This table lists the shear modulus and elastic constant C11 of 11 crystals that contain carbon, which I calculated with PBE in the unnamed code. Unlike the other columns, the mean atomic mass needs no calculation beyond the formula.

| crystal | structure | shear modulus (GPa) | mean atomic mass (u) | C11 (GPa) |
|---|---|---|---|---|
| Si3C | P-4m2 | 75 | 24 | 177.1 |
| Si4SnC5 | R3m | 150 | 29 | 405.1 |
| ZrSiC2 | P6_3mc | 47 | 36 | 263.9 |
| SiSnC2 | R3m | 114 | 43 | 323.4 |
| ZrC | rock salt | 162 | 52 | 458.8 |
| Ge2C | Fd-3m | 28 | 52 | 96.3 |
| Si2Ge2SnC | P3m1 | 26 | 55 | 80.2 |
| TaSiC2 | P-4m2 | 61 | 58 | 339.5 |
| Lu2Sc6CN | Fm-3m | 27 | 65 | 108.0 |
| SiPbC2 | P3m1 | 93 | 65 | 267.7 |
| ZrHfCN | P3m1 | 142 | 74 | 454.2 |

The shear modulus ranges from 26 GPa for Si2Ge2SnC up to 162 GPa for ZrC. Most crystals with a higher shear modulus also come out with a higher elastic constant C11. SiPbC2 has a higher shear modulus than TaSiC2 (93 GPa against 61 GPa), yet its elastic constant C11 is lower (267.7 GPa against 339.5 GPa). The mean shear modulus comes to 117 GPa over the 3 crystals that contain zirconium, and to 72 GPa over all others.